## Work function and density of states near the Fermi level across films that contain carbon

Below, 10 films that contain carbon are compared by their work function and density of states near the Fermi level. Every entry is a calculated result, obtained with RPBE in SIESTA. The geometries used here come from an earlier relaxation with PBE.

| crystal | crystal structure | film | work function (eV) | DOS within 0.2 eV of the Fermi level (states/eV per atom) |
|---|---|---|---|---|
| Ta3CN2(010) | Amm2 | 13.8 Å | 4.1 | 0.36 |
| HfC(001) | rock salt | 11.6 Å | 3.7 | 0.14 |
| Ta2NbC3(001) | Immm | 14.3 Å | 3.7 | 0.40 |
| YNi2B2C(100) | I4/mmm | 5.3 Å | 3.6 | 0.53 |
| HfNbC2(001) | – | 9 Å, Nb at the surface | 3.5 | 0.20 |
| ZrTi2C3(10-10) | P-3m1 | 11.0 Å | 3.3 | 0.49 |
| Nb2CN(100) | C2/m | 13.4 Å | 3.1 | 0.37 |
| Ti4CS(100) | I-4m2 | 8.9 Å | 2.9 | 0.76 |
| TiMoC(11-20) | P3m1 | 4.5 Å | 2.9 | 0.85 |
| Zr2CN(010) | C2/m | 6.6 Å | 2.5 | 0.53 |

The density of states near the Fermi level ranges from 0.14 states/eV per atom for HfC(001) to 0.85 states/eV per atom for TiMoC(11-20). The density of states near the Fermi level and the work function tend to move in opposite directions. The tendency does not hold for YNi2B2C(100) and Nb2CN(100). Of the two, YNi2B2C(100) has the higher density of states near the Fermi level, at 0.53 states/eV per atom compared with 0.37 states/eV per atom. Its work function, however, is larger: 3.6 eV compared with 3.1 eV.